The density of states near the Fermi level and work function of 8 films with (001) faces are tabulated below. I obtained them from calculations with PBE, carried out in GPAW 26.7.0. The geometries come from an earlier relaxation with LDA.

| crystal | crystal structure | film | DOS within 0.2 eV of the Fermi level (states/eV per atom) | work function (eV) |
|---|---|---|---|---|
| CuS(001) | Cmcm | 13.2 Å | 0.201 | 3.0 |
| NbC(001) | rock salt | 17.7 Å | 0.374 | 3.6 |
| Nb2W3Mo2(001) | C2/m | 14.0 Å | 0.714 | 4.0 |
| In(001) | fcc | 9.2 Å | 0.419 | 4.0 |
| Al5Cu(001) | P2/m | 13.3 Å | 0.379 | 4.1 |
| Al2CoRu(001) | P2_1 | 4.7 Å | 1.138 | 4.3 |
| NiCu(001) | – | 8 Å, Cu at the surface | 1.233 | 4.6 |
| Co2NiSi6(001) | Immm | 11.2 Å | 0.448 | 4.9 |

Co2NiSi6(001) has the largest work function in the table, at 4.9 eV, and CuS(001) the smallest work function, at 3.0 eV. Work function and density of states near the Fermi level broadly move together. Most crystals with a larger work function also have a higher density of states near the Fermi level. Not every crystal fits. Compared with Al2CoRu(001), Co2NiSi6(001) has a larger work function (4.9 eV versus 4.3 eV) but a lower density of states near the Fermi level (0.448 states/eV per atom versus 1.138 states/eV per atom).